Calculated mean nearest-neighbour distance and formation energy of crystals that contain tantalum

Below you will find 8 crystals that contain tantalum, each with its mean nearest-neighbour distance and formation energy. These numbers were calculated, not measured: the method is rVV10, and the program is VASP 6.6.1.

| crystal | mean nearest-neighbour distance (Å) | formation energy (eV/atom) |
|---|---|---|
| TaNbBi2 (Imm2) | 2.92 | 0.52 |
| TaNbTeSe3 (P3m1) | 2.67 | -0.64 |
| TaWSe3S (P3m1) | 2.57 | -0.66 |
| TaNbP2 (Imm2) | 2.56 | -0.88 |
| Hf2TaNbN4 (Pmm2) | 2.25 | -1.43 |
| TaNb2CN2 (P-6m2) | 2.25 | -0.88 |
| ZrTaNb2N4 (P3m1) | 2.24 | -1.24 |
| TaN (rock salt) | 2.23 | -0.84 |

Crystals with a higher formation energy mostly have a larger mean nearest-neighbour distance as well. Here is one case that does not fit: the formation energy is -0.84 eV/atom for TaN and -1.43 eV/atom for Hf2TaNbN4, while the mean nearest-neighbour distance is 2.23 Å for TaN and 2.25 Å for Hf2TaNbN4, so TaN has the smaller mean nearest-neighbour distance of the two. The formation energy runs from -1.43 eV/atom for Hf2TaNbN4 up to 0.52 eV/atom for TaNbBi2. The 4 crystals that contain nitrogen have a mean formation energy of -1.10 eV/atom. For the others, the mean is -0.42 eV/atom.